Table of density, mean nearest-neighbour distance and formation energy for crystals that contain selenium

The following table reports calculated density, mean nearest-neighbour distance and formation energy for 7 crystals that contain selenium. The calculations were made with PBEsol, and the unnamed code was used throughout.

| crystal | structure | density (g/cm³) | mean nearest-neighbour distance (Å) | formation energy (eV/atom) |
|---|---|---|---|---|
| BeCu2SiSeS3 | Cm | 4.149 | 2.18 | -0.57 |
| Pb2TeSe | Pmmm | 8.335 | 3.09 | -0.44 |
| MoSe3O12 | P4 | 4.044 | 1.71 | -0.63 |
| GaCuSe2 | R-3m | 5.405 | 2.32 | -0.19 |
| Zn2CdSe2S | P3m1 | 5.189 | 2.41 | -0.66 |
| HfTi3Se8 | Cm | 5.828 | 2.47 | -0.99 |
| InCuSeS | P1 | 5.372 | 2.35 | -0.43 |

The highest density in the table belongs to Pb2TeSe (8.335 g/cm³). The lowest is that of MoSe3O12 (4.044 g/cm³). Taken as a whole, the table shows a larger mean nearest-neighbour distance for crystals whose density is higher. The tendency does not hold for GaCuSe2 and Zn2CdSe2S. With a density of 5.405 g/cm³, GaCuSe2 lies above Zn2CdSe2S at 5.189 g/cm³, yet the mean nearest-neighbour distance of GaCuSe2 is smaller, with 2.32 Å against 2.41 Å.